## Table of refractive index and estimated Vickers hardness for crystals of space group Pm

The table below lists the refractive index and estimated Vickers hardness of 8 crystals of space group Pm, all calculated with PBEsol in the unnamed code. Whether all of these crystals can be made is not something these calculations can answer, and some of them have so far only been described on paper.

| crystal | long-wavelength refractive index | estimated Vickers hardness (GPa) |
|---|---|---|
| SiGe4SnN8 | 2.318 | 10.4 |
| SiGeSnN4 | 2.328 | 9.5 |
| Al7GaP8 | 2.941 | 6.8 |
| SiGe3Sn2N8 | 2.407 | 8.9 |
| Ge5SnN8 | 2.346 | 9.8 |
| Si3Ge2SnN8 | 2.233 | 11.6 |
| Si2SnN4 | 2.292 | 11.0 |
| Si2GeSn3N8 | 2.354 | 7.8 |

The refractive index spans from 2.233 for Si3Ge2SnN8 to 2.941 for Al7GaP8. On the whole, the refractive index goes down as the estimated Vickers hardness goes up: where the estimated Vickers hardness is higher, the refractive index tends to be lower. Not every pair fits. SiGe3Sn2N8 has an estimated Vickers hardness of 8.9 GPa and Si2GeSn3N8 one of 7.8 GPa, so the estimated Vickers hardness of SiGe3Sn2N8 is higher, but the refractive index of SiGe3Sn2N8 is higher: 2.407, compared with 2.354 for Si2GeSn3N8.